For 7 crystals that contain arsenic, the density of states near the Fermi level and formation energy given below were calculated with PBEsol, using GPAW. The mean atomic mass is determined by the formula and requires no calculation.

| crystal | structure | DOS within 0.2 eV of the Fermi level (states/eV per atom) | formation energy (eV/atom) | mean atomic mass (u) |
|---|---|---|---|---|
| AlCd3Pt3As | Pmm2 | 0.277 | -0.34 | 128 |
| TiWAsP | Imm2 | 0.256 | -0.71 | 84 |
| Cd3AsP | Cmme | 0.178 | 0.13 | 89 |
| Ni6BAs2 | P-62m | 0.260 | -0.33 | 57 |
| Cd2AsI | P3m1 | 0.152 | -0.25 | 107 |
| In2AsF | P4/nmm | 0.307 | -0.79 | 81 |
| KVAs | P4/nmm | 0.855 | -0.35 | 55 |

- KVAs has the highest density of states near the Fermi level in the table, 0.855 states/eV per atom. The lowest value, 0.152 states/eV per atom, belongs to Cd2AsI.
- The table shows a tendency for the formation energy and the density of states near the Fermi level to vary in opposite directions.
- Although AlCd3Pt3As has a higher formation energy than TiWAsP (-0.34 eV/atom and -0.71 eV/atom), its density of states near the Fermi level of 0.277 states/eV per atom is higher than the 0.256 states/eV per atom of TiWAsP.
- Among the crystals, the 3 that contain cadmium average 0.202 states/eV per atom in density of states near the Fermi level, against 0.419 states/eV per atom for the remainder.